### Computed band gaps for crystals of space group I-42m

For 8 crystals of space group I-42m, we calculated the band gaps with PBE, using CP2K 2026.2, and the results are collected in the table below. Before these calculations, the structures had been relaxed with PBEsol. The mean atomic mass in the table is not a calculated result, but follows directly from the chemical formula.

```
crystal	mean atomic mass (u)	band gap (eV)
Zn2InAgS4	60	1.089
Cu3AsSe4	73	0.000
Cr3P	47	0.000
MnAg2GeSe4	82	0.000
SrCaRu2O6	43	0.000
Zn2InAgSe4	84	0.497
Zn2InAgTe4	108	0.630
KScHf2O6	54	3.209
```

No clear connection between the band gap and the mean atomic mass emerges from these values. The series Zn2InAgS4 1.089 eV, Zn2InAgSe4 0.497 eV, Zn2InAgTe4 0.630 eV, in which a single element moves down its group, shows no monotonic change in the band gap.